The table below collects the maximum atomic spin moment and band gap for 9 crystals of three elements, computed with LDA+U in SIESTA 5.4.2. For the structures, we used ones already relaxed with r2SCAN, a separate method from the one used here. Mean atomic mass is different: there is no calculation behind it, just the chemical formula.

| crystal | mean atomic mass (u) | max. spin moment of an atom (μB) | band gap (eV) |
|---|---|---|---|
| RbMnF3 (cubic perovskite) | 39.5 | 4.617 | 3.806 |
| RbFeF3 (cubic perovskite) | 39.7 | 3.683 | 0.000 |
| NbFeO4 (P2/c) | 35.5 | 4.202 | 1.624 |
| MnCO3 (R-3c) | 23.0 | 4.592 | 3.488 |
| MnSO4 (Cmcm) | 25.2 | 4.644 | 3.220 |
| RbNiF3 (cubic perovskite) | 40.2 | 1.759 | 4.448 |
| NiCO3 (R-3c) | 23.7 | 1.712 | 2.770 |
| TiMnO3 (R3c) | 30.2 | 4.567 | 2.179 |
| MnNiF6 (R-3) | 28.5 | 2.903 | 2.096 |

If we look down the maximum atomic spin moment column, MnSO4 has the largest maximum atomic spin moment, 4.644 μB, while NiCO3 has the smallest maximum atomic spin moment, 1.712 μB. There is no obvious connection in this table between the maximum atomic spin moment of a crystal and its band gap. Split the table into the 3 crystals that contain nickel and the others, and the mean maximum atomic spin moment is 2.125 μB for the first group and 4.384 μB for the second.